Calculated surface energy, ionisation energy and minimum direct gap of films with (100) faces that contain nitrogen

Below are 6 films with (100) faces that contain nitrogen, each with its surface energy, ionisation energy and minimum direct gap as calculated with LDA in Quantum ESPRESSO.

```
crystal        crystal structure    film  surface energy (J/m²)  ionisation energy (eV)  minimum direct gap (eV)
Sc3Ga2N5(100)               C2/m  13.9 Å                  1.849                     5.0                      1.1
YSc5N6(100)                 C2/m   9.6 Å                  3.093                     3.6                      0.5
Sc2InN3(100)                C2/m   9.5 Å                  2.450                     4.5                      0.2
ZnGeN2(100)               Pna2_1  13.5 Å                  1.972                     5.7                      1.1
ScInN2(100)                 C2/m  13.6 Å                  1.181                     4.4                      2.1
P3N5(100)                   Imm2   5.2 Å                  2.416                     6.9                      1.9
```

A higher surface energy tends to go with a smaller minimum direct gap in this table. P3N5(100) departs from this tendency: its surface energy is higher than that of Sc3Ga2N5(100) (2.416 J/m² against 1.849 J/m²), yet its minimum direct gap is larger (1.9 eV against 1.1 eV). A close match in surface energy (2.450 J/m² for Sc2InN3(100), 2.416 J/m² for P3N5(100)) comes with a clear difference in minimum direct gap (0.2 eV for Sc2InN3(100), 1.9 eV for P3N5(100)).